For 9 crystals that contain gallium, band gaps were calculated with PW91, using FLEUR MaX-R8.1. The results are collected below. All structures were taken from an earlier relaxation with PBE. Mean atomic mass follows from the formula alone and is not a result of the calculations. With PW91, calculated band gaps usually come out smaller than in experiment. Not every crystal here is known to exist outside calculations, and this kind of calculation does not show which ones can be made.

<table>
<tr><th>crystal</th><th>structure</th><th>mean atomic mass (u)</th><th>band gap (eV)</th></tr>
<tr><td>Hf2AlGa</td><td>Cmmm</td><td>113</td><td>0.0</td></tr>
<tr><td>Ga2Ni3Sn2</td><td>Cm</td><td>79</td><td>0.0</td></tr>
<tr><td>AlGa3As2P2</td><td>Amm2</td><td>56</td><td>1.0</td></tr>
<tr><td>Ti2AlGa</td><td>Pmmm</td><td>48</td><td>0.0</td></tr>
<tr><td>AlGa3In2N6</td><td>Cm</td><td>46</td><td>1.0</td></tr>
<tr><td>YScGaN3</td><td>P3m1</td><td>41</td><td>0.9</td></tr>
<tr><td>AlGa3O6</td><td>R3</td><td>33</td><td>3.1</td></tr>
<tr><td>GaAlN2</td><td>P3m1</td><td>31</td><td>2.7</td></tr>
<tr><td>ScAl2GaN4</td><td>Cm</td><td>28</td><td>2.9</td></tr>
</table>

In general, the mean atomic mass decreases as the band gap increases, though not in every case. AlGa3As2P2 and YScGaN3 go against this. AlGa3As2P2 has the larger band gap (1.0 eV against 0.9 eV), yet its mean atomic mass, 56 u, is higher than that of YScGaN3, 41 u.